For 9 crystals of space group R3m, the effective hole mass and effective electron mass were calculated with PBE, using FLEUR. The results are given in the following table. Structural relaxation had been carried out separately, with PBEsol, prior to these calculations. The column for the mean atomic mass was determined by the formula of each compound, not by the calculations.

| crystal | hole mass (mₑ) | electron mass (mₑ) | mean atomic mass (u) |
|---|---|---|---|
| HfTiPb2O6 | 0.61 | 1.176 | 73.68 |
| Zn4PbS5 | 0.56 | 0.968 | 62.90 |
| Ba4GeTe4Se | 0.51 | 0.368 | 121.13 |
| MgZnSe2 | 0.32 | 0.134 | 61.91 |
| Al2AsP | 0.29 | 0.321 | 39.96 |
| GaBP2 | 0.26 | 0.319 | 35.62 |
| AlBSbAs | 0.22 | 0.334 | 58.62 |
| Al2SbAs | 0.20 | 0.101 | 62.66 |
| Ga2AsP | 0.15 | 0.088 | 61.34 |

On the whole, the effective hole mass increased with the effective electron mass, so that crystals with a larger effective electron mass mostly had a larger effective hole mass. A comparison of AlBSbAs and MgZnSe2 gave a contrary result: AlBSbAs had a larger effective electron mass (0.334 mₑ, against 0.134 mₑ for MgZnSe2), but its effective hole mass was smaller (0.22 mₑ, against 0.32 mₑ). A mean effective hole mass of 0.21 mₑ was found for the 4 crystals that contain arsenic, and one of 0.45 mₑ for the rest. Of the crystals in the table, HfTiPb2O6 had the largest effective hole mass, at 0.61 mₑ, and Ga2AsP the smallest, at 0.15 mₑ.